## Calculated gap between filled and empty levels, change in volume per atom and maximum atomic spin moment of manganese-doped crystals

Using the unnamed code, the gap between filled and empty levels, change in volume per atom and maximum atomic spin moment of 17 manganese-doped crystals were calculated with PBEsol. The results are tabulated below.

| crystal | crystal structure | defect | gap between filled and empty levels (eV) | change in volume (%) | max. spin moment of an atom (μB) |
|---|---|---|---|---|---|
| SrTiO3 | I4/mcm | Mn-doped, cell of 40 atoms | 1.478 | −1.123 | 2.4 |
| CdTe | P3_121 | Mn-doped, cell of 24 atoms | 0.027 | −1.169 | 4.3 |
| Cu2ZnSnSe4 | I-4 | Mn-doped, cell of 32 atoms | 0.000 | −2.129 | 3.5 |
| SiGe4 | I-4m2 | Mn-doped, cell of 30 atoms | 0.000 | 0.201 | 3.0 |
| ZnS | P6_3mc | Mn-doped, cell of 36 atoms | 1.493 | 0.371 | 4.1 |
| PbTiO3 | P4mm | Mn-doped, cell of 40 atoms | 1.297 | −2.721 | 2.3 |
| Cu2ZnSnS4 | I-42m | Mn-doped, cell of 32 atoms | 0.000 | −2.294 | 3.2 |
| InGaZnO4 | R3m | Mn-doped, cell of 49 atoms | 0.000 | −1.169 | 3.4 |
| Cu2AgPS4 | I-42m | Mn-doped, cell of 32 atoms | 0.251 | 0.695 | 3.3 |
| AlN | wurtzite | Mn-doped, cell of 72 atoms | 0.108 | 0.249 | 3.1 |
| CdSe | wurtzite | Mn-doped, cell of 36 atoms | 0.374 | −0.910 | 4.2 |
| CrCuS2 | R3m | Mn-doped, cell of 28 atoms | 0.000 | −1.314 | 2.5 |
| ZnTe | zinc blende | Mn-doped, cell of 32 atoms | 1.115 | 0.429 | 4.2 |
| MgZnO2 | Cm | Mn-doped, cell of 24 atoms | 0.184 | 0.768 | 3.8 |
| CaF2 | fluorite | Mn-doped, cell of 24 atoms | 3.526 | −1.872 | 4.5 |
| MgZn4CdO6 | Cm | Mn-doped, cell of 24 atoms | 0.000 | 0.717 | 3.8 |
| ScVO4 | I4_1/a | Mn-doped, cell of 24 atoms | 0.989 | −0.352 | 1.5 |

Of the listed crystals, Mn-doped MgZnO2 has the largest change in volume per atom, at 0.768 %, and Mn-doped PbTiO3 the smallest, at −2.721 %. Across the table, the change in volume per atom shows no clear dependence on the maximum atomic spin moment.